Calculated mean nearest-neighbour distance, elastic constant C13, density and formation energy across crystals of space group P4/mmm

For 13 crystals of space group P4/mmm, the table gives the mean nearest-neighbour distance, elastic constant C13, density and formation energy that UPET yields at the PET-OMat-S level.

```
crystal    mean nearest-neighbour distance (Å)  C13 (GPa)  density (g/cm³)  formation energy (eV/atom)
Ga3InN4                                   2.10      131.1             7.35                       0.093
MnCr2Fe                                   2.44      126.5             7.91                       0.098
TiTaCo6                                   2.53      170.0            10.31                      -0.255
TiNbCo2                                   2.56      143.2             7.89                      -0.257
Ba2MnHgS4                                 2.58       12.1             4.48                      -1.199
TaAlCu2                                   2.59      133.9             9.92                      -0.115
Ti2NiMo                                   2.67       92.2             7.05                      -0.278
Ga5PtW2                                   2.72       92.7            12.01                       0.132
Zn2AuRe                                   2.73      113.2            13.96                       0.102
NaLiCl2                                   2.73       16.0             2.05                      -1.922
Ta2WMo3                                   2.77      162.1            13.95                      -0.150
CrCuTe2                                   2.80       32.1             6.98                       0.018
PbSnS2                                    2.96       18.7             6.21                      -0.483
```

At 170.0 GPa, the elastic constant C13 of TiTaCo6 exceeds that of every other crystal here, and at 12.1 GPa, the elastic constant C13 of Ba2MnHgS4 falls below all the rest. Where the density is higher, the elastic constant C13 is usually higher too. Ga5PtW2 and TiNbCo2 run against this tendency: Ga5PtW2 has the higher density of the two (12.01 g/cm³ against 7.89 g/cm³), yet its elastic constant C13, 92.7 GPa, is lower than that of TiNbCo2, 143.2 GPa. Zn2AuRe and TiTaCo6 likewise break the pattern. Zn2AuRe shows the higher density, 13.96 g/cm³ compared with 10.31 g/cm³, but its elastic constant C13 is lower, at 113.2 GPa compared with 170.0 GPa for TiTaCo6. For the 3 crystals that contain tantalum, the mean elastic constant C13 is 155.3 GPa, while the remaining crystals average 77.8 GPa.